**Maximum atomic spin moments of crystals of three elements**

For 6 crystals of three elements, the table gives maximum atomic spin moments. The values come from WC calculations that I run in PySCF. For the structures, I rely on relaxations done with PBE before the present calculations. Unlike the other columns, the mean atomic mass follows directly from the formula.

```json
[
  {"crystal": "TiCoGe (P-62m)", "mean atomic mass (u)": 60, "max. spin moment of an atom (μB)": 0.3},
  {"crystal": "HfVO4 (P-4m2)", "mean atomic mass (u)": 49, "max. spin moment of an atom (μB)": 1.2},
  {"crystal": "Cr2CN (P-3m1)", "mean atomic mass (u)": 33, "max. spin moment of an atom (μB)": 1.5},
  {"crystal": "Pr3GaC (Pm-3m)", "mean atomic mass (u)": 101, "max. spin moment of an atom (μB)": 2.5},
  {"crystal": "RbEuCl3 (cubic perovskite)", "mean atomic mass (u)": 69, "max. spin moment of an atom (μB)": 7.0},
  {"crystal": "Eu3FeO (Pm-3m)", "mean atomic mass (u)": 106, "max. spin moment of an atom (μB)": 7.3}
]
```

I see a tendency for the mean atomic mass to be higher in crystals whose maximum atomic spin moment is larger. Compare Cr2CN with TiCoGe. The maximum atomic spin moment is 1.5 μB for Cr2CN and 0.3 μB for TiCoGe. The mean atomic mass is 33 u and 60 u. So Cr2CN has the larger maximum atomic spin moment and yet the lower mean atomic mass. Of all the crystals here, Eu3FeO comes out with the largest maximum atomic spin moment (7.3 μB), while TiCoGe has the smallest (0.3 μB).